# Calculated density and mean nearest-neighbour distance of crystals of space group P4/mmm

Listed here are density and mean nearest-neighbour distance for 12 crystals of space group P4/mmm. The values were obtained from calculations with TPSS in VASP. The mean atomic mass is not a calculated result. It follows directly from the chemical formula.

```
crystal     density (g/cm³)  mean nearest-neighbour distance (Å)  mean atomic mass (u)
RbKH2                 2.074                                 2.94                  31.6
Mg2TeS                3.858                                 2.80                  52.1
Mg2Mn2N               4.051                                 2.20                  34.5
Sc5GaN6               4.663                                 2.20                  31.5
Sr3Ti2SnO9            5.426                                 2.13                  41.4
Cd2SeS                6.343                                 2.80                  84.0
In2SbAs               6.815                                 2.95                 106.6
Sb                    6.837                                 3.07                 121.8
Pb2TeS                7.664                                 3.14                 143.5
Pb2SeS                7.698                                 3.05                 131.4
ZrHfC2                9.546                                 2.34                  73.4
CuIr                 16.169                                 2.64                 127.9
```

Crystals with a larger mean nearest-neighbour distance mostly have a higher mean atomic mass as well. One exception is given by RbKH2 and ZrHfC2, with values of mean nearest-neighbour distance of 2.94 Å and 2.34 Å and values of mean atomic mass of 31.6 u and 73.4 u. Here the crystal with the larger mean nearest-neighbour distance, RbKH2, has the lower mean atomic mass. Of the listed crystals, Pb2TeS has the largest mean nearest-neighbour distance, at 3.14 Å, and Sr3Ti2SnO9 the smallest, at 2.13 Å.